Data set: distance to the site's neighbours and change in volume per atom of indium-doped crystals

Here we report the distance to the site's neighbours and change in volume per atom for 12 indium-doped crystals, all calculated with CHGNet 0.3.0+D3(BJ) using the chgnet package.

| crystal | crystal structure | defect | mean distance to neighbours (Å) | change in volume (%) |
|---|---|---|---|---|
| Si3Ge3N8 | P-6 | In-doped, cell of 28 atoms | 2.05 | 3.650 |
| Sr3Ti2O7 | I4/mmm | In-doped, cell of 48 atoms | 2.11 | 2.109 |
| Al5BN6 | R3 | In-doped, cell of 48 atoms | 2.12 | 1.872 |
| MgHfTiO5 | Amm2 | In-doped, cell of 48 atoms | 2.16 | 0.242 |
| SiGe2Sn3N8 | C2/m | In-doped, cell of 28 atoms | 2.20 | −0.247 |
| MgGeN2 | R-3m | In-doped, cell of 28 atoms | 2.26 | 3.510 |
| SiS2 | CdI2 type | In-doped, cell of 27 atoms | 2.53 | 4.348 |
| Mo2SeS3 | Imm2 | In-doped, cell of 24 atoms | 2.62 | 3.056 |
| Mo2TeSe3 | P3m1 | In-doped, cell of 24 atoms | 2.68 | 2.593 |
| ZrSnSe2S2 | P3m1 | In-doped, cell of 24 atoms | 2.68 | 0.155 |
| WMoTeSe3 | P3m1 | In-doped, cell of 24 atoms | 2.69 | 2.813 |
| WMo3Se8 | P-6m2 | In-doped, cell of 36 atoms | 2.70 | 1.848 |

We see no clear link between the distance to the site's neighbours and the change in volume per atom across this table. In-doped ZrSnSe2S2 and In-doped WMoTeSe3 have nearly the same distance to the site's neighbours (2.68 Å and 2.69 Å) but clearly different changes in volume per atom (0.155 % and 2.813 %). The change in volume per atom ranges from −0.247 % for In-doped SiGe2Sn3N8 to 4.348 % for In-doped SiS2.